### Computed c-axis Drude plasma energy, density and volume per atom of crystals of two elements

For 17 crystals of two elements, the table reports the c-axis Drude plasma energy, density and volume per atom. These are calculated values: VASP was used with r2SCAN throughout. Unlike the other columns, the mean atomic mass was not calculated but taken from the formula of each crystal.

```
crystal           c-axis Drude plasma energy (eV)  density (g/cm³)  volume per atom (Å³)  mean atomic mass (u)
TiH2 (I4/mmm)                               3.343              3.9                  7.12                  16.6
TiH2 (rutile)                               2.129              3.4                  8.16                  16.6
ZrB2 (P6/mmm)                               4.426              6.1                 10.29                  37.6
NiTc (P4/mmm)                               6.647             10.6                 12.27                  77.8
RuOs (WC type)                              9.372             17.6                 13.77                 145.6
IrRu (P4/mmm)                               9.950             17.5                 13.92                 146.6
RuRe (WC type)                              8.094             16.9                 14.08                 143.6
Ru2Mo (I4/mmm)                              6.831             11.5                 14.32                  99.4
PdRh (P4/mmm)                               7.805             12.1                 14.36                 104.7
MoP (WC type)                               6.094              7.3                 14.42                  63.5
PtRh (P4/mmm)                               9.287             17.0                 14.54                 149.0
NbP2 (P6/mmm)                               8.939              5.8                 14.75                  51.6
PtIr (R-3m)                                 8.895             21.7                 14.79                 193.7
AlP2 (P6/mmm)                               8.392              3.2                 15.40                  29.6
Al2Re (P6_3/mmc)                            2.220              8.2                 16.31                  80.1
YSi2 (I4/mmm)                               5.709              3.6                 22.03                  48.4
Y2B (R-3m)                                  2.425              3.9                 26.59                  62.9
```

As a general tendency, the mean atomic mass is higher where the c-axis Drude plasma energy is higher. Not every pair follows the trend. AlP2, whose c-axis Drude plasma energy is higher than that of Al2Re (8.392 eV versus 2.220 eV), has a mean atomic mass of 29.6 u, which is lower than the 80.1 u found for Al2Re.

NbP2 and Ru2Mo also go against the tendency. Of the two, NbP2 has the higher c-axis Drude plasma energy (8.939 eV versus 6.831 eV), and still its mean atomic mass is lower, with 51.6 u for NbP2 against 99.4 u for Ru2Mo. The c-axis Drude plasma energy ranges from 2.129 eV for TiH2 (rutile) to 9.950 eV for IrRu.